Calculated substitution energy, change in volume per atom, distance to the site's neighbours and density of states near the Fermi level across point defects in crystals that contain aluminium

Using r2SCAN in the unnamed plane-wave code, we calculated the substitution energy, change in volume per atom, distance to the site's neighbours and density of states near the Fermi level of 10 point defects in crystals that contain aluminium, and the results are listed below.

| crystal | crystal structure | defect | substitution energy (eV) | change in volume (%) | mean distance to neighbours (Å) | DOS within 0.4 eV of the Fermi level (states/eV per atom) |
|---|---|---|---|---|---|---|
| Al3Rh2Ru | P4/mmm | Pb-doped, cell of 24 atoms | 3.618 | 3.39 | 2.672 | 0.26 |
| NbAlRu2 | Heusler | Ge-doped, cell of 32 atoms | 1.273 | -0.18 | 2.665 | 0.31 |
| Al4CoNi3 | P4/mmm | Au-doped, cell of 64 atoms | 1.044 | 1.25 | 2.585 | 0.38 |
| AlCo2Si2 | P-3m1 | Fe-doped, cell of 45 atoms | 0.853 | 0.08 | 2.444 | 0.37 |
| ScAl | CsCl type | Ni-doped, cell of 32 atoms | 0.548 | -1.93 | 2.630 | 0.46 |
| Al | I4/mmm | Mg-doped, cell of 36 atoms | 0.153 | 0.93 | 2.861 | 0.35 |
| AlPt3 | I4/mcm | Pd-doped, cell of 32 atoms | 0.122 | -0.06 | 2.764 | 0.49 |
| ThAl2 | cubic Laves | Ni-doped, cell of 24 atoms | 0.089 | -1.76 | 2.727 | 0.77 |
| TiAl | P4/mmm | Si-doped, cell of 32 atoms | -0.343 | -0.82 | 2.792 | 0.76 |
| Al6CoRh2Ru3 | Cmmm | Pt-doped, cell of 48 atoms | -1.595 | 0.78 | 2.629 | 0.41 |

At the top end of the substitution energy range sits Pb-doped Al3Rh2Ru with 3.618 eV, and at the bottom end sits Pt-doped Al6CoRh2Ru3 with -1.595 eV. On the whole, density of states near the Fermi level and substitution energy pull in opposite directions here: where the density of states near the Fermi level is higher, the substitution energy is usually lower.

Counterexample: Au-doped Al4CoNi3, density of states near the Fermi level 0.38 states/eV per atom, substitution energy 1.044 eV, against Mg-doped Al, density of states near the Fermi level 0.35 states/eV per atom, substitution energy 0.153 eV. The density of states near the Fermi level is higher for Au-doped Al4CoNi3, the substitution energy higher. Pd-doped AlPt3 and Pt-doped Al6CoRh2Ru3 are another exception: Pd-doped AlPt3 has the higher density of states near the Fermi level (0.49 states/eV per atom against 0.41 states/eV per atom), yet its substitution energy is higher (0.122 eV against -1.595 eV). The defects here carry no charge. Energies are given for atoms exchanged with the pure elements.